For 8 films with (10-10) faces I give here the work function and surface energy. The values come from my own calculations with PBEsol, run in VASP 6.6.1.

```
crystal          crystal structure    film  work function (eV)  surface energy (J/m²)
CuO(10-10)                wurtzite  10.6 Å                5.80                   0.56
Cd(10-10)                      hcp  12.7 Å                4.21                   0.52
MgSiN2(10-10)                 R-3m   4.9 Å                2.88                   2.41
Ti3Be2Ga(10-10)              P-3m1  11.0 Å                3.61                   2.27
TaSiC2(10-10)               P6_3mc  11.1 Å                4.86                   1.78
AlCo(10-10)                   R-3m   3.9 Å                4.36                   1.94
PtTe(10-10)              NiAs type  14.6 Å                4.69                   0.52
MgGeN2(10-10)                 R-3m   5.1 Å                3.61                   1.80
```

Where one crystal has a larger work function than another, its surface energy is usually lower. The tendency does not hold for TaSiC2(10-10) and Cd(10-10): with 4.86 eV the work function of TaSiC2(10-10) is larger than the 4.21 eV of Cd(10-10), while the surface energy of TaSiC2(10-10), 1.78 J/m², is higher than that of Cd(10-10), 0.52 J/m².